The table below lists mean nearest-neighbour distance, density and minimum direct gap for 12 crystals that contain magnesium, calculated with HSE06 in the unnamed code. Unlike the other columns, mean atomic mass follows from the formula and was not calculated.

| crystal | mean nearest-neighbour distance (Å) | mean atomic mass (u) | density (g/cm³) | minimum direct gap (eV) |
|---|---|---|---|---|
| MgPb2S3 (P-3m1) | 2.8193 | 89 | 6.301 | 1.382 |
| Mg4TeSe3 (Pm-3m) | 2.7987 | 58 | 4.372 | 2.012 |
| Mg2GaAgTe4 (I-42m) | 2.6994 | 92 | 4.727 | 2.136 |
| MgTiN2 (P3m1) | 2.0162 | 25 | 3.858 | 3.022 |
| Mg3N2 (R-3c) | 2.0856 | 20 | 2.816 | 2.344 |
| MgC2 (C2/m) | 1.5656 | 16 | 2.211 | 4.829 |
| BaMgF4 (Cmc2_1) | 2.0846 | 40 | 4.449 | 9.229 |
| MgSiAs2 (I-42d) | 2.4239 | 51 | 3.585 | 1.815 |
| Mg2Si (antifluorite) | 2.7442 | 26 | 2.001 | 2.531 |
| MgHgTe2 (P3m1) | 2.8141 | 120 | 5.763 | 1.001 |
| Mg2Cd3Te5 (I-4m2) | 2.8157 | 102 | 4.901 | 2.126 |
| MgZrO3 (R-3) | 2.0366 | 33 | 4.696 | 6.342 |

Crystals with a larger minimum direct gap tend to have a smaller mean nearest-neighbour distance, though not without exceptions. BaMgF4 goes against this: its minimum direct gap is larger than that of MgTiN2 (9.229 eV against 3.022 eV), yet its mean nearest-neighbour distance is larger (2.0846 Å against 2.0162 Å). Minimum direct gap ranges from 1.001 eV for MgHgTe2 to 9.229 eV for BaMgF4.